**Crystals of the CsCl type compared by Fermi velocity and density of states near the Fermi level**

The table lists the Fermi velocity and density of states near the Fermi level of 10 crystals of the CsCl type, calculated with MS2 in GPAW 26.7.0. Each structure was first relaxed with PBE. The mean atomic mass follows directly from the formula.

```
crystal  mean Fermi velocity (×10⁵ m/s)  DOS within 0.2 eV of the Fermi level (states/eV per atom)  mean atomic mass (u)
CsRb                                5.5                                                       1.07                   109
FePd                                3.4                                                       1.00                    81
ZrRh                                5.4                                                       0.97                    97
FeRh                                3.1                                                       0.89                    79
AlRu                                5.3                                                       0.81                    64
BaHg                                6.3                                                       0.74                   169
MnRh                                4.4                                                       0.69                    79
SrHg                                6.4                                                       0.66                   144
MgRh                                7.6                                                       0.48                    64
LiHg                               11.9                                                       0.31                   104
```

Crystals with a higher density of states near the Fermi level mostly have a lower Fermi velocity. Compare CsRb and FeRh: the density of states near the Fermi level is 1.07 states/eV per atom against 0.89 states/eV per atom, so higher for CsRb, but the Fermi velocity of CsRb, 5.5 ×10⁵ m/s, is higher than the 3.1 ×10⁵ m/s of FeRh. ZrRh and MnRh likewise run against the trend, since the density of states near the Fermi level of ZrRh is higher, 0.97 states/eV per atom compared with 0.69 states/eV per atom, while its Fermi velocity is higher, 5.4 ×10⁵ m/s compared with 4.4 ×10⁵ m/s. Averaged over the 3 crystals that contain mercury, the Fermi velocity is 8.2 ×10⁵ m/s, against 5.0 ×10⁵ m/s for the remainder.